## Calculated mean nearest-neighbour distance, density of states near the Fermi level and formation energy for a set of crystals that contain tellurium

This table gives calculated values of the mean nearest-neighbour distance, density of states near the Fermi level and formation energy for 14 crystals that contain tellurium. The calculations used vdW-DF-C09 and were carried out in SIESTA. The mean atomic mass given in the table is not a result of the calculations. It follows directly from the chemical formula.

\begin{tabular}{lrrrrr}
\hline
crystal & structure & mean nearest-neighbour distance (Å) & DOS within 0.2 eV of the Fermi level (states/eV per atom) & mean atomic mass (u) & formation energy (eV/atom) \\
\hline
FePTe3 & C2/m & 2.494 & 0.6 & 93.92 & 0.072 \\
NiAsTe & Immm & 2.591 & 0.6 & 87.07 & 0.052 \\
LiMo3Te6 & P-3m1 & 2.767 & 0.6 & 106.04 & -0.133 \\
GaSbTe2Se & R3m & 2.864 & 0.2 & 105.13 & -0.239 \\
Pt2RhTe6 & C2/m & 2.689 & 0.3 & 139.85 & -0.283 \\
Cd3Te2Se & P-3m1 & 2.931 & 0.4 & 111.90 & -0.328 \\
HfPtTe4 & P2/m & 2.782 & 0.4 & 147.33 & -0.445 \\
TiWTe2Se2 & P-6m2 & 2.663 & 0.5 & 107.47 & -0.521 \\
Ti2FeTe3Se & Cm & 2.606 & 1.1 & 87.62 & -0.590 \\
Nb2TeSe2S & P3m1 & 2.601 & 1.1 & 83.90 & -0.860 \\
NbTeS & R3m & 2.586 & 1.1 & 84.19 & -0.860 \\
LaTe3 & Cmcm & 3.192 & 0.3 & 130.43 & -1.103 \\
ZrTeSe & P3m1 & 2.756 & 0.2 & 99.27 & -1.172 \\
Ti2TeSe2S & Cm & 2.515 & 0.3 & 68.89 & -1.225 \\
\hline
\end{tabular}

Of all the entries, LaTe3 shows the largest mean nearest-neighbour distance (3.192 Å), while FePTe3 shows the smallest mean nearest-neighbour distance (2.494 Å). The table shows a tendency for the mean nearest-neighbour distance to increase along with the mean atomic mass, such that crystals with a higher mean atomic mass mostly have a larger mean nearest-neighbour distance. A counterexample is provided by FePTe3 and Nb2TeSe2S. With a mean atomic mass of 93.92 u, FePTe3 exceeds the 83.90 u of Nb2TeSe2S in this respect, yet its mean nearest-neighbour distance is smaller: 2.494 Å, as opposed to 2.601 Å for Nb2TeSe2S.